**Calculated degree of spin polarisation near the Fermi level, net spin moment per atom and Fermi velocity of crystals that contain cobalt**

Using VASP at the PBE level, I obtained the degree of spin polarisation near the Fermi level, net spin moment per atom and Fermi velocity for 13 crystals that contain cobalt, as tabulated below.

| crystal | degree of spin polarisation (%) | net moment per atom (μB) | mean Fermi velocity (×10⁵ m/s) |
|---|---|---|---|
| MnCoRu2 (Imm2) | 3 | 1.14 | 2.588 |
| Co3Mo (P-6m2) | 38 | 1.00 | 3.066 |
| CoCu3 (P-6m2) | 48 | 0.38 | 4.325 |
| Co3Rh (Cu3Au type) | 54 | 1.48 | 2.821 |
| CoNiCuPt (P4mm) | 57 | 0.60 | 2.979 |
| CoCu (Cmme) | 64 | 0.86 | 3.583 |
| CoCu (R-3m) | 64 | 0.79 | 3.524 |
| CoNi2Cu (R3m) | 67 | 0.68 | 2.829 |
| MnFeCoNi (P4mm) | 67 | 2.17 | 2.435 |
| FeCoPt (P3m1) | 68 | 1.59 | 2.719 |
| Co2AgSn (F-43m) | 72 | 0.71 | 2.134 |
| CoNi2Pd (I4/mmm) | 76 | 0.86 | 2.525 |
| CoAg2Sb (Heusler) | 82 | 0.35 | 1.679 |

Sorting the crystals by degree of spin polarisation near the Fermi level reveals no clear pattern in the net spin moment per atom. For CoNi2Cu and FeCoPt, the net spin moments per atom (0.68 μB and 1.59 μB) differ clearly, although the degrees of spin polarisation near the Fermi level (67 % and 68 %) are nearly the same.